**Table of mean nearest-neighbour distance and surface energy for films with (11-20) faces**

The 9 films with (11-20) faces below are listed with their mean nearest-neighbour distance and surface energy, computed by PET-OMAD-S in UPET 0.3.1.

```json
[
  {"crystal": "GaSiO3(11-20)", "crystal structure": "P-31m", "film": "9.4 Å", "mean nearest-neighbour distance (Å)": 1.77, "surface energy (J/m²)": 1.178},
  {"crystal": "Cd5Te4S(11-20)", "crystal structure": "R3m", "film": "8.9 Å", "mean nearest-neighbour distance (Å)": 2.68, "surface energy (J/m²)": 0.228},
  {"crystal": "In3Sb2P(11-20)", "crystal structure": "P3m1", "film": "8.9 Å", "mean nearest-neighbour distance (Å)": 2.68, "surface energy (J/m²)": 0.412},
  {"crystal": "HfTiN2(11-20)", "crystal structure": "P-6m2", "film": "6.1 Å", "mean nearest-neighbour distance (Å)": 2.03, "surface energy (J/m²)": 2.583},
  {"crystal": "NaMoO2(11-20)", "crystal structure": "R-3m", "film": "4.2 Å", "mean nearest-neighbour distance (Å)": 2.11, "surface energy (J/m²)": 1.156},
  {"crystal": "LiAlS2(11-20)", "crystal structure": "R3m", "film": "5.7 Å", "mean nearest-neighbour distance (Å)": 2.22, "surface energy (J/m²)": 0.456},
  {"crystal": "Mo2N(11-20)", "crystal structure": "R-3m", "film": "5.8 Å", "mean nearest-neighbour distance (Å)": 2.01, "surface energy (J/m²)": 3.159},
  {"crystal": "AlIn2Sb2As(11-20)", "crystal structure": "P3m1", "film": "6.6 Å", "mean nearest-neighbour distance (Å)": 2.65, "surface energy (J/m²)": 0.509},
  {"crystal": "CoAgO2(11-20)", "crystal structure": "R-3m", "film": "7.1 Å", "mean nearest-neighbour distance (Å)": 1.90, "surface energy (J/m²)": 1.553}
]
```

Crystals with a higher surface energy tend to have a smaller mean nearest-neighbour distance. A deviation: HfTiN2(11-20) has surface energy 2.583 J/m² and mean nearest-neighbour distance 2.03 Å, while GaSiO3(11-20) has surface energy 1.178 J/m² and mean nearest-neighbour distance 1.77 Å. Although the surface energy of HfTiN2(11-20) is higher, its mean nearest-neighbour distance is larger.